Table of volume per atom and density for crystals of space group I4/mmm

In the table, 6 crystals of space group I4/mmm are given with their volume per atom and density, which were obtained from PET-OMat-S calculations in UPET. The mean atomic mass is derived from the formula of each crystal rather than calculated.

| crystal | volume per atom (Å³) | mean atomic mass (u) | density (g/cm³) |
|---|---|---|---|
| Zr2NbN3 | 11.790 | 53 | 7.45 |
| CuPd3 | 14.516 | 96 | 10.95 |
| GdCr2Ge2 | 17.052 | 81 | 7.92 |
| Mg4CuSe5 | 20.150 | 56 | 4.58 |
| Cd5Te4S | 27.560 | 110 | 6.65 |
| Cs2SnI4Cl2 | 44.922 | 107 | 3.96 |

Of all crystals in the table, Cs2SnI4Cl2 has the lowest density (3.96 g/cm³) and CuPd3 the highest (10.95 g/cm³). Volume per atom and density tend to run in opposite directions: where the volume per atom is larger, the density is mostly lower. This does not hold for every pair. CuPd3 has a larger volume per atom than Zr2NbN3 (14.516 Å³ against 11.790 Å³), but a higher density (10.95 g/cm³ against 7.45 g/cm³). For CuPd3 and Zr2NbN3, the ordering in density is set by the atomic masses. The atoms of CuPd3 are heavier on average (96 u against 53 u), and this outweighs its larger volume per atom, since density is the ratio of the two.